Densities of states near the Fermi level across crystals of space group F-43m

r2SCAN calculations in VASP gave the densities of states near the Fermi level listed here for 16 crystals of space group F-43m. Before these calculations, the crystal structures had been relaxed with PBEsol. The mean atomic mass column is derived from the formula, not computed.

| crystal | DOS within 0.2 eV of the Fermi level (states/eV per atom) | mean atomic mass (u) |
|---|---|---|
| InBH4S | 0.07 | 23.10 |
| Be5Pd | 0.14 | 25.25 |
| NaLaTiNbO6 | 0.21 | 39.87 |
| KLaTiNbO6 | 0.21 | 41.48 |
| RbLaTiNbO6 | 0.21 | 46.11 |
| CsLaTiNbO6 | 0.22 | 50.86 |
| KLaRuSnO6 | 0.41 | 49.38 |
| Be5Co | 0.44 | 17.33 |
| ScZrPd4 | 0.79 | 93.64 |
| GdScFe4 | 0.84 | 70.93 |
| KAgWCl6 | 0.86 | 60.39 |
| CoNi2Ru | 0.87 | 69.35 |
| ScZrCo4 | 0.98 | 61.99 |
| TaNbMo4 | 1.03 | 109.61 |
| KNaWCl6 | 1.04 | 50.96 |
| ZrHfNb4 | 1.69 | 106.89 |

On the whole, the density of states near the Fermi level is higher where the mean atomic mass is higher. One exception is ScZrPd4 compared with KNaWCl6: a higher mean atomic mass (93.64 u against 50.96 u), but a lower density of states near the Fermi level (0.79 states/eV per atom against 1.04 states/eV per atom).